## Overview of distance to the site's neighbours, change in volume per atom and maximum gap near the Fermi level in point defects in crystals that contain germanium

Below are the distance to the site's neighbours, change in volume per atom and maximum gap near the Fermi level of 12 point defects in crystals that contain germanium. Every value was computed with PBEsol using VASP.

```
crystal    crystal structure                      defect  mean distance to neighbours (Å)  change in volume (%)  max. gap near the Fermi level (eV)
Si2Ge                   P3m1  Ga-doped, cell of 24 atoms                           2.4128                 0.508                                 0.3
SiGe4SnN8                 Pm                     12.5% S                           2.3735                10.907                                 0.8
Si3GeC4                 P3m1   N-doped, cell of 32 atoms                           1.9322                -0.463                                 1.1
Si2GeN4                 Imma   C-doped, cell of 28 atoms                           1.9382                 1.110                                 1.3
GeSn3O8                   P2  Ga-doped, cell of 24 atoms                           2.0122                -1.741                                 1.4
SiGe2SnO8               C2/m                    4.17% Cl                           2.3098                 5.899                                 1.5
Ge3N4                   P31c   O-doped, cell of 28 atoms                           1.9190                 1.866                                 1.6
Zn2SiGeN4                 Pc                    12.5% Al                           1.9287                 0.813                                 2.6
Si3GeO8                 Cmmm                    8.33% Sb                           2.0300                 4.239                                 2.6
Si5GeN8                  I-4                      10% Al                           1.8798                 1.459                                 3.2
ZrGeO4                I4_1/a  Ga-doped, cell of 24 atoms                           1.8597                 0.855                                 3.9
GeC3O8                    C2  Al-doped, cell of 24 atoms                           1.7401                15.475                                 4.2
```

There is a general tendency here: where the distance to the site's neighbours is larger, the maximum gap near the Fermi level is usually smaller. This does not hold for SiGe2SnO8 with 4.17% Cl and N-doped Si3GeC4. The distance to the site's neighbours of SiGe2SnO8 with 4.17% Cl is larger (2.3098 Å against 1.9322 Å), but its maximum gap near the Fermi level of 1.5 eV is larger than the 1.1 eV of N-doped Si3GeC4. Another counter-example: although Si3GeO8 with 8.33% Sb has a larger distance to the site's neighbours than C-doped Si2GeN4 (2.0300 Å and 1.9382 Å respectively), its maximum gap near the Fermi level is larger, at 2.6 eV compared with 1.3 eV. Taking only the 5 crystals that contain oxygen, the mean maximum gap near the Fermi level is 2.7 eV. For the others it is 1.6 eV. In this set, Ga-doped Si2Ge has the smallest maximum gap near the Fermi level, at 0.3 eV, and Al-doped GeC3O8 the largest maximum gap near the Fermi level, at 4.2 eV.